Computed density, lattice thermal conductivity at 300 K and lattice parameter a across crystals of space group P-3m1

For 10 crystals of space group P-3m1, the table gives the density, lattice thermal conductivity at 300 K and lattice parameter a. These are calculated values, obtained with PET-MAD-S 1.6+D3(BJ) in UPET. The mean atomic mass in the table is taken from the formula, not from the calculations.

| crystal | density (g/cm³) | mean atomic mass (u) | lattice thermal conductivity at 300 K (W/(m K)) | a (Å) |
|---|---|---|---|---|
| BS | 2.64 | 21.4 | 138.7 | 3.0697 |
| BSe | 4.75 | 44.9 | 71.1 | 3.2657 |
| BeS | 2.19 | 20.5 | 58.3 | 3.4658 |
| BTe | 5.63 | 69.2 | 48.4 | 3.5756 |
| BeSe | 4.04 | 44.0 | 37.1 | 3.6425 |
| BeTe | 4.86 | 68.3 | 17.4 | 3.9403 |
| CaZn2P2 | 4.15 | 46.6 | 7.4 | 3.9873 |
| BaMg2P2 | 3.34 | 49.6 | 6.9 | 4.3373 |
| BaMg2As2 | 4.20 | 67.2 | 6.4 | 4.4559 |
| BaMg2Sb2 | 4.48 | 85.9 | 6.6 | 4.7496 |

The lattice thermal conductivity at 300 K spans a range from 6.4 W/(m K) for BaMg2As2 up to 138.7 W/(m K) for BS, which mark the lowest and highest values in the set. Looking down the table, you will see that a lower lattice thermal conductivity at 300 K mostly comes with a larger lattice parameter a, although not in every case. BaMg2Sb2 runs against this trend. Its lattice parameter a is larger than that of BaMg2As2 (4.7496 Å against 4.4559 Å), yet its lattice thermal conductivity at 300 K is higher (6.6 W/(m K) against 6.4 W/(m K)). The lattice thermal conductivity at 300 K declines steadily through BeS 58.3 W/(m K), BeSe 37.1 W/(m K), BeTe 17.4 W/(m K), where only one element changes, each time to the next one down the same group.